**Table of band gap and maximum atomic spin moment for crystals that contain rubidium**

Listed here are band gap and maximum atomic spin moment for 7 crystals that contain rubidium. They were obtained from calculations with SIESTA at the LDA level. Geometry relaxation had been carried out with PBEsol and was not repeated here.

| crystal | band gap (eV) | max. spin moment of an atom (μB) |
|---|---|---|
| RbFeF4 (P4/mmm) | 0.94 | 3.96 |
| RbFeCl4 (P4/mmm) | 0.27 | 3.45 |
| RbFeBr4 (P4/mmm) | 0.15 | 3.33 |
| Rb2VAsP (Immm) | 0.00 | 2.04 |
| RbFeH4 (P4/mmm) | 0.00 | 1.77 |
| RbVCuN2 (P-4m2) | 0.00 | 0.29 |
| RbCuBr3 (Pbcn) | 0.00 | 0.00 |

In general, the band gap is larger where the maximum atomic spin moment is larger. The relation is a tendency, not a rule. In this table the maximum atomic spin moment is largest for RbFeF4 and smallest for RbCuBr3, with values of 3.96 μB and 0.00 μB.